## Calculated density, effective hole mass, minimum direct gap and mean nearest-neighbour distance of crystals that contain silicon

The density, effective hole mass, minimum direct gap and mean nearest-neighbour distance of 8 crystals that contain silicon are listed in the table below. All values were calculated at the r2SCAN level with the unnamed code.

\begin{tabular}{lrrrrr}
\hline
crystal & structure & density (g/cm³) & hole mass (mₑ) & minimum direct gap (eV) & mean nearest-neighbour distance (Å) \\
\hline
Hf4SiGeSn2O16 & P-4m2 & 7.463 & 1.51 & 4.01 & 1.8566 \\
ThHfSi2O8 & I-4m2 & 6.792 & 1.24 & 5.54 & 1.7372 \\
CdSiO3 & Imm2 & 6.423 & 0.87 & 2.27 & 1.8574 \\
SiGeSn2O8 & Cmmm & 6.294 & 1.40 & 2.31 & 1.8583 \\
Si4PbC5 & P3m1 & 5.367 & 0.62 & 1.23 & 1.9039 \\
YNbSiGeS8 & I-4m2 & 3.394 & 1.10 & 1.02 & 2.2520 \\
Si3CO8 & C2 & 2.692 & 2.20 & 6.75 & 1.5157 \\
TiSiO4 & C2 & 2.213 & 2.16 & 4.16 & 1.6928 \\
\hline
\end{tabular}

A tendency for the minimum direct gap to be larger in crystals whose effective hole mass is larger can be seen in the table. This tendency does not hold for Hf4SiGeSn2O16 and ThHfSi2O8. Although Hf4SiGeSn2O16 has the larger effective hole mass of the two (1.51 mₑ against 1.24 mₑ), its minimum direct gap, 4.01 eV, is smaller than that of ThHfSi2O8, 5.54 eV. A similar effective hole mass does not imply a similar minimum direct gap, as shown by Si3CO8 (2.20 mₑ, 6.75 eV) and TiSiO4 (2.16 mₑ, 4.16 eV).